Calculated birefringence and Young's modulus for crystals that contain gallium

Using VASP at the PBEsol level, we computed the birefringence and Young's modulus of 6 crystals that contain gallium. The table collects these results.

| crystal | structure | birefringence, extraordinary less ordinary index | Young's modulus (GPa) |
|---|---|---|---|
| Al2GaN3 | P3m1 | -0.0045 | 287.6 |
| GaAlN2 | R3m | -0.0022 | 281.4 |
| Sc3Ga5N8 | I-4m2 | 0.0092 | 162.9 |
| AlGaF6 | R-3 | 0.0048 | 109.7 |
| Ga2CdS4 | spinel | 0.0000 | 72.6 |
| GaPO4 | I-4 | 0.0127 | 44.0 |

Crystals with a higher birefringence mostly have a lower Young's modulus, although this is a tendency rather than a strict rule. The tendency does not hold for Sc3Ga5N8 and Ga2CdS4. The birefringence of Sc3Ga5N8 is higher, 0.0092 against 0.0000, but its Young's modulus, 162.9 GPa, is higher than that of Ga2CdS4, 72.6 GPa. If we take only the 3 crystals that contain nitrogen, we find a mean Young's modulus of 244.0 GPa, compared with 75.4 GPa for all others. Of the crystals in the table, Al2GaN3 has the highest Young's modulus, 287.6 GPa, and GaPO4 has the lowest, 44.0 GPa.